# Calculated values of effective electron mass, band gap and formation energy for crystals that contain aluminium

The following table gives the effective electron mass, band gap and formation energy for 11 crystals that contain aluminium. These values come from PBE calculations carried out in Quantum ESPRESSO 7.5.

```
crystal              electron mass (mₑ)  band gap (eV)  formation energy (eV/atom)
Al6GaAs7 (R3m)                    0.094            1.2                       −0.47
Al2GaInSiO8 (Cm)                  0.372            2.2                       −2.30
Al2O3 (Ia-3)                      0.374            5.2                       −2.95
LaAl2BiO6 (R32)                   0.332            2.7                       −2.65
Sc5AlIn2N8 (P3m1)                 0.319            1.5                       −1.17
AlGaIn2Se6 (Cm)                   0.154            0.5                       −0.55
Sc3Al2Ga2InO12 (R3)               0.440            3.7                       −2.66
AlGa3In2N6 (P3m1)                 0.106            0.5                       −0.35
Lu2AlGaIn2N6 (Pm)                 0.160            1.4                       −0.64
Al2B4P5N (Cm)                     0.388            1.0                       −0.40
Al3InSb2As2 (Cmm2)                0.062            0.4                       −0.25
```

A larger band gap is, in most cases, accompanied by a larger effective electron mass. LaAl2BiO6 departs from this trend. Its band gap is larger than that of Al2B4P5N (2.7 eV against 1.0 eV), yet its effective electron mass is smaller (0.332 mₑ against 0.388 mₑ). Al6GaAs7 and AlGaIn2Se6 likewise do not follow the tendency. The band gap is larger for Al6GaAs7 (1.2 eV) than for AlGaIn2Se6 (0.5 eV), whereas the effective electron mass is smaller for Al6GaAs7 (0.094 mₑ) than for AlGaIn2Se6 (0.154 mₑ). Values of the effective electron mass lie between 0.062 mₑ, for Al3InSb2As2, and 0.440 mₑ, for Sc3Al2Ga2InO12. Averaged over the 4 crystals that contain oxygen, the effective electron mass is 0.380 mₑ, against 0.183 mₑ for the other crystals.